Calculations with DD-RSH-CAM in VASP gave the band gaps listed here for 10 crystals of four elements. The crystal structures were relaxed beforehand with PBEsol. Unlike the other columns, the mean atomic mass follows directly from each formula.

| crystal | structure | mean atomic mass (u) | band gap (eV) |
|---|---|---|---|
| ZnAu2SiS4 | I-4 | 76.96 | 1.889 |
| Li3NbTe3Se | R3m | 71.94 | 2.925 |
| Ba2ScBiO6 | R-3 | 62.46 | 4.678 |
| AlGaAsP | Pmm2 | 50.65 | 1.880 |
| ScGaIn2N4 | R3m | 50.04 | 2.378 |
| Ba3ZrTi2O9 | P-3m1 | 49.53 | 4.564 |
| MgSc2HfO6 | R3 | 38.87 | 8.056 |
| MgHfAl2O6 | R3 | 35.28 | 8.626 |
| Li2ZnSiS4 | I-4 | 29.45 | 5.084 |
| Li8GeSnO8 | Amm2 | 20.83 | 7.077 |

A larger band gap is, as a rule, accompanied by a lower mean atomic mass. The tendency does not hold for Li3NbTe3Se and AlGaAsP. Although the band gap of Li3NbTe3Se, 2.925 eV, is larger than that of AlGaAsP, 1.880 eV, its mean atomic mass of 71.94 u is higher than the 50.65 u of AlGaAsP. Ba2ScBiO6 compared with ScGaIn2N4 gives a second exception. Its band gap is larger (4.678 eV against 2.378 eV), and its mean atomic mass is nevertheless higher (62.46 u against 50.04 u). ZnAu2SiS4 and AlGaAsP show that a similar band gap need not mean a similar mean atomic mass. The band gaps are 1.889 eV and 1.880 eV, the mean atomic masses 76.96 u and 50.65 u. The largest band gap in the table belongs to MgHfAl2O6, at 8.626 eV, and the smallest to AlGaAsP, at 1.880 eV. Of the crystals, 5 contain oxygen. Their mean band gap is 6.600 eV, compared with 2.831 eV for the remainder.